Computed Young's modulus, mean nearest-neighbour distance and bulk modulus for elemental crystals

Using PBE+rVV10L in VASP, we computed the Young's modulus, mean nearest-neighbour distance and bulk modulus of 14 elemental crystals. The table summarizes what came out.

| crystal | Young's modulus (GPa) | mean nearest-neighbour distance (Å) | bulk modulus (GPa) |
|---|---|---|---|
| Fe (fcc) | 359.95 | 2.4531 | 216.87 |
| Au (fcc) | 60.37 | 2.9233 | 151.70 |
| As (Pm-3m) | 101.43 | 2.7209 | 83.66 |
| Rh (fcc) | 403.74 | 2.6979 | 270.31 |
| Se (P3_221) | 34.37 | 2.4396 | 21.17 |
| Te (P3_221) | 48.58 | 2.9154 | 30.33 |
| Cu (fcc) | 142.97 | 2.5562 | 147.37 |
| Bi (Pm-3m) | 45.30 | 3.2563 | 49.72 |
| Ta (bcc) | 183.13 | 2.8670 | 200.60 |
| Ge (Pm-3m) | 64.02 | 2.7083 | 71.84 |
| Ru (fcc) | 488.29 | 2.6861 | 319.50 |
| Pt (fcc) | 164.28 | 2.7959 | 261.85 |
| Sn (fcc) | 16.64 | 3.3885 | 50.26 |
| Pd (fcc) | 131.64 | 2.7716 | 181.01 |

In most rows, a higher Young's modulus is paired with a higher bulk modulus. Treat this as a tendency, not a rule. As and Au go against this tendency. The Young's modulus of As (101.43 GPa) is higher than that of Au (60.37 GPa), yet its bulk modulus (83.66 GPa) is lower than the bulk modulus of Au (151.70 GPa). Of the crystals listed, Ru has the highest bulk modulus (319.50 GPa) and Se has the lowest bulk modulus (21.17 GPa).